Below are calculated values of the minimum optical phonon frequency and band gap for 8 crystals of space group Amm2. The method is PBE, and the program is VASP.

| crystal | min. optical phonon at Γ (cm⁻¹) | band gap (eV) |
|---|---|---|
| Al4P3N | 101.1 | 0.000 |
| Ag4SeS | 31.2 | 0.687 |
| Ca2ZnPt | 84.3 | 0.000 |
| Li2NbBiO6 | -99.7 | 0.322 |
| Sr2TiPbO6 | 53.7 | 0.901 |
| Al4BiP3 | 39.5 | 0.000 |
| Si3Ge4Sn | 40.6 | 0.000 |
| MgCd3S4 | 42.4 | 1.456 |

In this table, the minimum optical phonon frequency and the band gap show no clear relation. In this table, an imaginary frequency is listed as a negative number. Such a frequency shows that the structure is not stable in this form.